This table gathers distance to the site's neighbours and change in volume per atom for 13 point defects in crystals that contain phosphorus. All of them came from r2SCAN+D3(BJ)-ATM calculations run in the unnamed plane-wave code.

```
crystal     crystal structure                      defect  mean distance to neighbours (Å)  change in volume (%)
Ba2MgP2                  Ibam   O-doped, cell of 30 atoms                           2.0353                 −2.80
Al5GaAs2P4               P3m1                      20% Zn                           2.4273                 −0.57
NbPS4                     I-4  Mo-doped, cell of 48 atoms                           2.2879                 −0.45
AlGaInP3               C222_1  Zn-doped, cell of 24 atoms                           2.3637                 −0.23
In6As5P                  P3m1  Ge-doped, cell of 48 atoms                           2.4946                 −0.22
Al5Ga3AsP7                R3m  Zn-doped, cell of 48 atoms                           2.3622                 −0.10
Sr3BPO3              P6_3/mmc                     12.5% S                           3.3048                 −0.05
GaAlP2                  P-4m2  Ge-doped, cell of 32 atoms                           2.3783                  0.02
Cu3PSe4                 I-42m  Ge-doped, cell of 32 atoms                           2.3822                  0.79
Cu3PS4                 Pmn2_1  Se-doped, cell of 32 atoms                           2.3457                  1.11
Cu2AgPS4               Pmn2_1  Se-doped, cell of 32 atoms                           2.4076                  1.13
Ta4As3P                    C2  Sb-doped, cell of 32 atoms                           2.7000                  1.36
CuPN2                   I-42d  As-doped, cell of 40 atoms                           1.7853                  1.48
```

The changes in volume per atom did not follow the distances to the site's neighbours in any evident way. Among these crystals, Sr3BPO3 with 12.5% S had the largest distance to the site's neighbours, at 3.3048 Å, and As-doped CuPN2 the smallest, at 1.7853 Å.